Calculated change in volume per atom and distance to the site's neighbours for point defects in crystals that contain carbon

Below are calculated change in volume per atom and distance to the site's neighbours for 7 point defects in crystals that contain carbon. Method: PET-OMat-S, program: UPET.

```
crystal   crystal structure                                                               defect  change in volume (%)  mean distance to neighbours (Å)
WSiC2                  P3m1                                                               25% In                  3.74                            2.214
TiSiC2                 P3m1                                                              6.25% B                  1.05                            2.050
Mo2C                   Pbcn                                                              12.5% B                  0.59                            2.149
SnC                   I-4m2  In-doped, −1.5% biaxial strain in the (001) plane, cell of 32 atoms                  0.40                            2.227
Zr2Al4C5               R-3m                                           Sc-doped, cell of 33 atoms                 −0.21                            2.388
Zr5C2N3                R-3m                                                               20% Hf                 −0.72                            2.268
ZrHfC2               P4/mmm                                                              12.5% O                 −0.82                            2.368
```

Distance to the site's neighbours and change in volume per atom tend to move in opposite directions here. The crystals with a larger distance to the site's neighbours mostly show a smaller change in volume per atom. This does not hold for WSiC2 with 25% In and TiSiC2 with 6.25% B, though: the distance to the site's neighbours of WSiC2 with 25% In is larger (2.214 Å compared with 2.050 Å), yet its change in volume per atom is larger than that of TiSiC2 with 6.25% B (3.74 % compared with 1.05 %). Look at WSiC2 with 25% In and In-doped SnC: distance to the site's neighbours of 2.214 Å and 2.227 Å, nearly equal, change in volume per atom of 3.74 % and 0.40 %, clearly not.